Computed minimum direct gaps for a set of crystals that contain lutetium

Calculations with PBE in FLEUR MaX-R8.1 give the minimum direct gaps of the 7 crystals that contain lutetium listed below. The crystal structures had been relaxed with PBEsol before these calculations. The column of mean atomic masses is derived from the formulas rather than computed.

| crystal | structure | mean atomic mass (u) | minimum direct gap (eV) |
|---|---|---|---|
| LuGaAsP | Pmm2 | 87.65 | 0.737 |
| LuAl3O6 | R3 | 35.19 | 5.158 |
| LuGa3O6 | Cm | 48.01 | 2.361 |
| LuScO3 | I4/mcm | 53.58 | 0.714 |
| LuScGa2O6 | P-3m1 | 45.54 | 2.870 |
| LuAlO3 | I4/mcm | 49.99 | 4.035 |
| LuNbO4 | P-4m2 | 55.31 | 1.982 |

In general, the minimum direct gap is smaller where the mean atomic mass is higher, though not in every case. The tendency does not hold for LuGaAsP and LuScO3. The mean atomic mass of LuGaAsP is higher (87.65 u against 53.58 u), but its minimum direct gap is larger (0.737 eV against 0.714 eV). LuAl3O6 has the largest minimum direct gap in the table, 5.158 eV, and LuScO3 has the smallest, at 0.714 eV.